What follows is a table of 8 films that contain tellurium together with their electron affinity, ionisation energy and minimum direct gap. The values are not measured but calculated, using PBE as implemented in SIESTA. All structures had first been relaxed with LDA, and the present calculations were carried out on these relaxed structures.

```
crystal	crystal structure	film	electron affinity (eV)	ionisation energy (eV)	minimum direct gap (eV)
ZnTe(110)	zinc blende	10.6 Å	2.788	5.02	2.23
Zn2CdHg2Te5(010)	Cm	4.4 Å	2.834	5.07	2.24
ZnHgTeSe(11-20)	R3m	4.2 Å	3.024	5.30	2.28
MgCdTe2(11-20)	P3m1	6.8 Å	3.048	5.56	2.51
Ga2GeTe(11-20)	R3m	4.2 Å	3.674	4.90	1.26
Ge2SnTe2Se(11-20)	P3m1	4.1 Å	3.737	4.45	0.83
Pt2TeSeS2(010)	Cm	3.8 Å	4.324	4.79	0.58
Sb4Te5Se(110)	C2/m	14.2 Å	4.415	4.62	0.24
```

The largest minimum direct gap in the table belongs to MgCdTe2(11-20) and the smallest to Sb4Te5Se(110), the two values being 2.51 eV and 0.24 eV. The minimum direct gap broadly follows the ionisation energy, so that crystals whose ionisation energy is higher tend to have a minimum direct gap that is larger too. A departure from this tendency is seen for Pt2TeSeS2(010) and Ge2SnTe2Se(11-20). Of the two, Pt2TeSeS2(010) has the higher ionisation energy, 4.79 eV compared with 4.45 eV, whereas its minimum direct gap, 0.58 eV, is smaller than the 0.83 eV of Ge2SnTe2Se(11-20). Among the 3 crystals that contain zinc, the minimum direct gap is 2.25 eV on average, while the remaining crystals give a mean of 1.08 eV.